The bulk modulus, elastic constant C44 and elastic constant C33 were calculated for 9 crystals of three elements. The method is SevenNet-0. The program is SevenNet 0.13.0.

```
crystal           bulk modulus (GPa)  C44 (GPa)  C33 (GPa)
Bi2SeO2 (I4/mmm)                76.2       11.3      110.7
Ti3Nb3Bi2 (R32)                115.2       31.7      146.7
ZrTaC (R3m)                    193.7       32.3      280.9
WSiC2 (P-4m2)                  237.6       36.3      284.7
In3SbO6 (R3)                   119.2       44.5      123.5
Ga4InN5 (R3m)                  164.3       63.5      324.6
TiRuO4 (P-42_1m)               223.4       70.2      331.9
Zr3MoN4 (P-6m2)                240.4       76.8      432.7
TiMoC (P3m1)                   202.5       82.4      363.3
```

The largest value of the bulk modulus is 240.4 GPa, for Zr3MoN4. The smallest is 76.2 GPa, for Bi2SeO2. Crystals with a higher bulk modulus mostly have a higher elastic constant C33. One exception is WSiC2. It has a higher bulk modulus than TiMoC (237.6 GPa against 202.5 GPa), but a lower elastic constant C33 (284.7 GPa against 363.3 GPa). Mean bulk modulus of the 3 crystals that contain carbon: 211.3 GPa. Mean bulk modulus of the others: 156.5 GPa.